Minimum direct gaps of crystals of three elements

The table below lists the minimum direct gaps of 8 crystals of three elements, calculated with mBJ in VASP 6.6.1. The underlying structures are those obtained from an earlier relaxation with PBEsol. No calculation is involved in the mean atomic mass, which is fixed by the chemical formula.

<table>
<tr><th>crystal</th><th>structure</th><th>mean atomic mass (u)</th><th>minimum direct gap (eV)</th></tr>
<tr><td>Sc3InO6</td><td>R-3</td><td>34.6</td><td>5.618</td></tr>
<tr><td>ZrHfO4</td><td>Cmmm</td><td>55.6</td><td>4.819</td></tr>
<tr><td>HfSnO4</td><td>Cm</td><td>60.2</td><td>4.564</td></tr>
<tr><td>Mg4TeSe3</td><td>Cm</td><td>57.7</td><td>3.212</td></tr>
<tr><td>Ge3SnO8</td><td>C2/m</td><td>38.7</td><td>3.125</td></tr>
<tr><td>KLiS2</td><td>P6_3/mmc</td><td>27.5</td><td>2.986</td></tr>
<tr><td>TaBC2</td><td>P6_3mc</td><td>53.9</td><td>0.367</td></tr>
<tr><td>LuPtSb</td><td>half-Heusler</td><td>163.9</td><td>0.253</td></tr>
</table>

- Among the entries, Sc3InO6 has the largest minimum direct gap, at 5.618 eV, and LuPtSb has the smallest minimum direct gap, at 0.253 eV.
- Within this set, the mean atomic mass shows no evident dependence on the minimum direct gap.
- A comparison of group means shows that the 4 crystals that contain oxygen average 4.532 eV in minimum direct gap, and the others 1.705 eV.